**Computed values of surface energy and mean nearest-neighbour distance for films with (010) faces**

For each of 7 films with (010) faces, we calculated the surface energy and mean nearest-neighbour distance with PET-OMat-S, using UPET 0.3.1, and the results are collected in the table below.

| crystal | crystal structure | film | surface energy (J/m²) | mean nearest-neighbour distance (Å) |
|---|---|---|---|---|
| LaAu(010) | Cmcm | 11.4 Å | 0.551 | 3.11 |
| Na6ZnSn2(010) | C2/m | 8.1 Å | 0.341 | 2.95 |
| GaAu(010) | Pnma | 3.7 Å | 0.662 | 2.64 |
| WMoSi3Ge(010) | Amm2 | 6.9 Å | 1.866 | 2.58 |
| Nb2AsP(010) | Cm | 8.5 Å | 2.351 | 2.51 |
| GaCoCuAs(010) | Pmn2_1 | 11.5 Å | 1.381 | 2.39 |
| ZrO2(010) | P2_1/c | 10.4 Å | 2.183 | 2.05 |

The mean nearest-neighbour distance runs against the surface energy here. In most pairs of crystals, the one with the higher surface energy has the smaller mean nearest-neighbour distance. Look at LaAu(010) and Na6ZnSn2(010) to see that the rule is not strict: LaAu(010) has a higher surface energy (0.551 J/m² against 0.341 J/m²), but a larger mean nearest-neighbour distance (3.11 Å against 2.95 Å). At one end of the range is Nb2AsP(010), whose surface energy is highest in the table at 2.351 J/m², and at the other end is Na6ZnSn2(010), whose surface energy is lowest, at 0.341 J/m².